Crystals that contain iridium: maximum zone-centre phonon frequency without LO shift, minimum optical phonon frequency and volume per atom

Calculations with r2SCAN in the unnamed code provided the maximum zone-centre phonon frequency without LO shift, minimum optical phonon frequency and volume per atom for the 17 crystals that contain iridium in the following table.

| crystal | structure | max. phonon at Γ, no LO shift (cm⁻¹) | min. optical phonon at Γ (cm⁻¹) | volume per atom (Å³) |
|---|---|---|---|---|
| Ir3WO8 | Immm | 772.66 | 129.8 | 10.859 |
| TaIrO4 | Cmmm | 752.37 | -34.3 | 11.287 |
| IrS2 | rutile | 484.59 | -87.2 | 17.575 |
| ScIrSi3 | I4mm | 459.11 | 88.5 | 16.189 |
| LiSc2Ir | Heusler | 399.71 | 149.0 | 17.309 |
| AlCuAgIr | P3m1 | 383.20 | 59.8 | 14.390 |
| LaIrSi3 | I4mm | 379.36 | 115.5 | 18.141 |
| AlIr2W | P4/mmm | 371.66 | 113.7 | 14.139 |
| IrAs2 | P2_1/c | 317.81 | 105.1 | 17.640 |
| CuPtIrRu | P3m1 | 258.75 | 56.1 | 13.859 |
| ScIrSb | P-62m | 258.46 | -56.8 | 18.959 |
| NiIr3 | P4/mmm | 252.26 | 106.0 | 13.312 |
| Cu2AgIr | P4/mmm | 239.59 | 29.3 | 13.478 |
| NiAgIr2 | P4/mmm | 234.33 | 101.9 | 14.017 |
| TiAgIrRu | P3m1 | 219.06 | -83.1 | 15.209 |
| PtIrWMo | Pmm2 | 207.98 | 106.0 | 14.969 |
| PtIr | P4/mmm | 188.90 | 138.8 | 14.734 |

The maximum zone-centre phonon frequency without LO shift ranges from 188.90 cm⁻¹ for PtIr to 772.66 cm⁻¹ for Ir3WO8. Between maximum zone-centre phonon frequency without LO shift and volume per atom, the table shows no evident trend. Taking only the 3 crystals that contain platinum, the mean maximum zone-centre phonon frequency without LO shift comes to 218.54 cm⁻¹. The remaining crystals give 394.58 cm⁻¹. A close match in maximum zone-centre phonon frequency without LO shift does not mean a close match in volume per atom: CuPtIrRu and ScIrSb have 258.75 cm⁻¹ and 258.46 cm⁻¹, but 13.859 Å³ and 18.959 Å³. Negative entries in this table stand for imaginary frequencies. A structure with such a mode is not stable in the form shown.